I used VASP 6.6.1 with PBEsol to calculate the formation energy, volume per atom and net spin moment per atom of the 11 crystals of three elements in this table.

```
crystal       structure  formation energy (eV/atom)  volume per atom (Å³)  net moment per atom (μB)
HfNiO3              R3c                       −2.42                 10.88                       0.0
CoNi6Pd          P4/mmm                        0.02                 10.96                       0.7
Fe4Ni5Pt           P2/m                       −0.05                 11.31                       1.4
FeCo4Pd              Cm                        0.07                 11.32                       1.6
MnFePd6           Fm-3m                       −0.14                 14.14                       1.1
MnRh2Sn         Heusler                       −0.41                 14.91                       1.2
FeRu2Pb         Heusler                        0.41                 15.20                       1.1
TiCuPt     half-Heusler                       −0.10                 15.87                       0.3
YCrGe3         P6_3/mmc                       −0.41                 17.43                       0.3
ErNbMo4           F-43m                        0.19                 17.67                       0.4
Eu3In4Pt4         I-43m                       −0.63                 24.14                       1.9
```

There is no clear tendency linking net spin moment per atom and volume per atom among these entries. Among the entries, 3 crystals contain nickel. Their mean volume per atom is 11.05 Å³, while the others average 16.34 Å³.